Gathered in the table are 8 crystals that contain oxygen, together with their band gap and effective electron mass as calculated with VASP 6.6.1 using AM05+U. The structures had been optimised beforehand with PBEsol, a different method from that of the present calculations.

| crystal | band gap (eV) | electron mass (mₑ) |
|---|---|---|
| CuBiO2 (R-3m) | 0.91 | 0.44 |
| GaInCu2O4 (C2/m) | 0.98 | 0.37 |
| MgCo2O3 (P3m1) | 1.25 | 0.27 |
| AlInCu2O4 (C2/m) | 1.43 | 0.43 |
| ScInCu2O4 (C2/m) | 1.67 | 0.45 |
| Ba2SrTi3O9 (Cmmm) | 2.11 | 0.60 |
| V2Zn2O7 (C2/m) | 2.34 | 1.37 |
| CrSbO3 (R3c) | 2.35 | 0.62 |

On the whole, the effective electron mass and the band gap rise together: where the effective electron mass is larger, the band gap is usually larger too. One departure from the trend concerns CuBiO2 and MgCo2O3. Although the effective electron mass of CuBiO2 is larger, at 0.44 mₑ compared with 0.27 mₑ, its band gap is smaller, 0.91 eV against 1.25 eV. Averaged over the 4 crystals that contain copper, the effective electron mass is 0.42 mₑ, while the other crystals average 0.72 mₑ. The effective electron mass spans the range from 0.27 mₑ for MgCo2O3 to 1.37 mₑ for V2Zn2O7.